## Table of Young's modulus and mean nearest-neighbour distance for crystals of space group P-1

Listed below are 19 crystals of space group P-1 together with their Young's modulus and mean nearest-neighbour distance. All values were calculated with MACE-MPA-0+D3(BJ) using MACE.

```
crystal,Young's modulus (GPa),mean nearest-neighbour distance (Å)
LiBH8O7,39.65,1.141
KBH8O7,16.86,1.170
AsP2H5O10,59.75,1.261
H5SeC9ClO,14.83,1.284
Al2Ge4O11,72.89,1.751
Ga2Ge4O11,67.56,1.763
In2Ge4O11,59.39,1.799
HfSi2GeO8,373.94,1.813
NbAsO4,93.19,1.847
Te3SeO12,210.44,1.893
Na4Zn2GeSnO8,159.29,2.103
Sc8Al2GaInN12,346.07,2.168
MnReS4,71.19,2.286
HgSbS3,32.98,2.386
ZrHfCl8,18.58,2.389
Mg2ZnCdCl8,39.75,2.505
Sn3Se2S4,59.37,2.598
NaLiY2S4,85.60,2.647
Sb2Te2Se,43.01,2.934
```

For HfSi2GeO8, a Young's modulus of 373.94 GPa is calculated, which is the highest in the table. The lowest Young's modulus is that of H5SeC9ClO, 14.83 GPa. When the mean nearest-neighbour distance and the Young's modulus are compared across the table, no consistent relation is found. Down the group, the Young's modulus is found to decrease at each step (Al2Ge4O11 72.89 GPa, Ga2Ge4O11 67.56 GPa, In2Ge4O11 59.39 GPa). The mean nearest-neighbour distance of HfSi2GeO8, 1.813 Å, is close to that of NbAsO4, 1.847 Å. The Young's modulus, however, is 373.94 GPa for HfSi2GeO8 and 93.19 GPa for NbAsO4.